## Calculated Young's modulus, bulk modulus, maximum zone-centre phonon frequency without LO shift and minimum optical phonon frequency for crystals of four elements

For 10 crystals of four elements, we calculated the Young's modulus, bulk modulus, maximum zone-centre phonon frequency without LO shift and minimum optical phonon frequency with PET-MAD-S 1.6, using UPET 0.3.1. The results are collected in the table that follows.

```
crystal	Young's modulus (GPa)	bulk modulus (GPa)	max. phonon at Γ, no LO shift (cm⁻¹)	min. optical phonon at Γ (cm⁻¹)
Mg2Cu4Se3S3 (P3m1)	49	66.68	371.7	26.2
Al4Ga3As6P (Cm)	102	68.28	406.1	69.6
AlIn3B2P6 (Cm)	124	84.34	661.3	90.1
Ba2Li2AsP (Pmm2)	58	36.63	362.4	62.1
AlGa5As4P2 (Pmm2)	106	68.30	395.5	56.3
CaCdPF (P4/nmm)	59	61.66	338.5	53.9
AlIn5As4P2 (Pm)	74	60.63	359.9	43.9
TaNbCN (P4/mmm)	304	247.55	519.9	-165.0
Ga2InSbAs2 (Imm2)	78	54.26	252.8	54.8
ZrTaSiGe (Pm)	208	154.37	367.3	93.7
```

There is a general tendency in the table for a higher bulk modulus to go along with a higher maximum zone-centre phonon frequency without LO shift. Compare ZrTaSiGe and Al4Ga3As6P: the bulk modulus is higher for ZrTaSiGe (154.37 GPa, against 68.28 GPa), while the maximum zone-centre phonon frequency without LO shift is lower (367.3 cm⁻¹, against 406.1 cm⁻¹).

In the table of phonon frequencies, a negative number marks an imaginary frequency. Such a value means that the structure is not stable in the form shown. It is worth keeping in mind that such calculations cannot tell whether every one of these crystals can be produced. Some of them are known only from theory.